Calculated with r2SCAN in VASP 6.6.1, the density of states near the Fermi level, band gap and volume per atom of 9 crystals that contain oxygen are collected in the table below. The mean atomic mass comes from the chemical formula, not from the calculations.

```
crystal,structure,mean atomic mass (u),DOS within 0.2 eV of the Fermi level (states/eV per atom),band gap (eV),volume per atom (Å³)
Fe3SeO6,R3,34,0.86,0.00,11.14
Zr2Hf2O,P4/mmm,111,0.65,0.00,18.41
LiVO2,R-3m,22,0.52,0.00,8.34
TaSO,Cmmm,76,0.42,0.00,15.37
RbLaV2O6,Fm-3m,42,0.34,0.00,11.48
VAu3O4,I-42m,88,0.33,0.00,15.45
Hf4C3O,R-3m,96,0.27,0.00,12.31
SrLaFe2O5,P4/mmm,46,0.24,0.00,13.05
HfTaGeO6,Imm2,59,0.09,0.00,10.23
```

In most pairs, the crystal with the higher mean atomic mass also has the larger volume per atom. Hf4C3O and TaSO run against this tendency: Hf4C3O has the higher mean atomic mass (96 u against 76 u), yet its volume per atom is smaller, 12.31 Å³ against 15.37 Å³. HfTaGeO6 is a further exception. Its mean atomic mass is higher than that of RbLaV2O6 (59 u against 42 u), yet its volume per atom is smaller than that of RbLaV2O6 (10.23 Å³ against 11.48 Å³).